Computed volume per atom, minimum optical phonon frequency and elastic constant C33 for a set of crystals that contain silicon

The following table gathers calculated values of the volume per atom, minimum optical phonon frequency and elastic constant C33 for 11 crystals that contain silicon. All of them come from MACE-MPA-0 calculations carried out in MACE 0.3.16.

```
crystal,structure,volume per atom (Å³),min. optical phonon at Γ (cm⁻¹),C33 (GPa)
SrSi2Ge2,P-3m1,22.9,46.9,72.5
CdSiTeC,P3m1,22.3,50.1,113.2
HfMnSi,P6_3/mmc,15.4,-95.8,161.5
MgHfSi,P6_3/mmc,17.5,94.4,162.8
Si5Ge2PbC4,R3,14.9,49.7,186.1
IrRuSiGe,P4mm,13.6,31.0,233.1
Ti3Co3SiGe2,P-6,13.5,83.8,249.7
Si5GeC4,I-4m2,12.2,112.5,271.4
RbLaSi2O6,P4/mmm,10.5,139.9,277.6
HfTaSiC,P4/mmm,14.8,-110.0,330.6
MoSi2,I4/mmm,13.6,254.9,499.5
```

Crystals with a larger volume per atom mostly show a lower elastic constant C33, even if a few do not follow this pattern. One exception is HfTaSiC: its volume per atom of 14.8 Å³ is larger than that of Ti3Co3SiGe2 (13.5 Å³), but its elastic constant C33, 330.6 GPa, is higher than the 249.7 GPa of Ti3Co3SiGe2. A further exception involves MoSi2 and Si5GeC4: MoSi2 has the larger volume per atom (13.6 Å³ against 12.2 Å³), yet its elastic constant C33 is higher than that of Si5GeC4 (499.5 GPa against 271.4 GPa). With a volume per atom of 13.5 Å³ for Ti3Co3SiGe2 and 13.6 Å³ for MoSi2, the two crystals are close in this respect, but their elastic constant C33 values of 249.7 GPa and 499.5 GPa are clearly apart. The volume per atom is largest for SrSi2Ge2 (22.9 Å³) and smallest for RbLaSi2O6 (10.5 Å³). By convention, imaginary phonon frequencies are reported as negative numbers, as in the table here. Any such entry means that the structure is not stable in the given form.